On the density of states near the Fermi level, density and mean nearest-neighbour distance of crystals that contain niobium

The table that follows gives calculated values of density of states near the Fermi level, density and mean nearest-neighbour distance for 11 crystals that contain niobium. All calculations were run in VASP 6.6.1 with PBE.

```
crystal             DOS within 0.2 eV of the Fermi level (states/eV per atom)  density (g/cm³)  mean nearest-neighbour distance (Å)
NbGeO4 (R-3m)                                                            0.27             6.17                                 2.10
NbWC (R3m)                                                               0.61            11.93                                 2.15
TaNbN (Cm)                                                               0.38            11.79                                 2.16
Zr2Nb2N3 (I4/mmm)                                                        0.48             7.55                                 2.18
Ti2TaNbC4 (P4/mmm)                                                       0.32             8.06                                 2.19
TiNb3N4 (P-6m2)                                                          0.35             7.45                                 2.21
TaNb2CO2 (Cm)                                                            0.51             9.98                                 2.23
Nb4PC2S (P-6m2)                                                          0.43             6.94                                 2.31
ZrNbSi (P3m1)                                                            0.66             6.01                                 2.58
NbSnPb2S6 (P4/mmm)                                                       0.20             5.52                                 2.61
Zr3NbSi4 (Pmmm)                                                          0.52             5.65                                 2.69
```

Broadly speaking, mean nearest-neighbour distance and density move in opposite directions: the crystals whose mean nearest-neighbour distance is larger mostly show a lower density. A comparison of TaNb2CO2 with NbGeO4 runs the other way. With 2.23 Å against 2.10 Å, the mean nearest-neighbour distance of TaNb2CO2 is larger, while its density, 9.98 g/cm³ against 6.17 g/cm³, is higher. Consider TaNbN and Zr2Nb2N3. Their mean nearest-neighbour distance is practically the same, 2.16 Å against 2.18 Å, but their density is not, at 11.79 g/cm³ against 7.55 g/cm³. The largest mean nearest-neighbour distance in the table, 2.69 Å, belongs to Zr3NbSi4, whereas NbGeO4 has the smallest, 2.10 Å.